Listed are 9 crystals of space group P3m1 with their bulk modulus and lattice parameter a, as calculated in UPET with PET-OMAD-S+D3(BJ).

```
crystal     bulk modulus (GPa)   a (Å)
Si5GeC6                 214.26  3.0864
Si5PbC6                 195.66  3.1523
ScGa5N6                 178.33  3.2056
GaInAsN                  91.77  3.7049
Mo4TeSe3S4               75.03  3.1951
Al2SbAs                  62.19  4.1243
AlGa2Sb3                 54.04  4.2809
Ga2InSb3                 49.85  4.3585
Mg6TeSe3S2               49.56  4.1426
```

In most pairs of crystals, the one with the larger lattice parameter a had the lower bulk modulus. ScGa5N6 and Mo4TeSe3S4 did not fit the tendency. ScGa5N6 had the larger lattice parameter a, 3.2056 Å against 3.1951 Å, and still the higher bulk modulus, 178.33 GPa against 75.03 GPa. Averaged over the 3 crystals that contain antimony, the lattice parameter a was 4.2546 Å. For the rest it was 3.4145 Å. Although Si5PbC6 and Mo4TeSe3S4 were close in lattice parameter a (3.1523 Å, 3.1951 Å), their bulk modulus was not: 195.66 GPa for Si5PbC6, 75.03 GPa for Mo4TeSe3S4. In lattice parameter a, the table spanned 3.0864 Å (Si5GeC6) to 4.3585 Å (Ga2InSb3).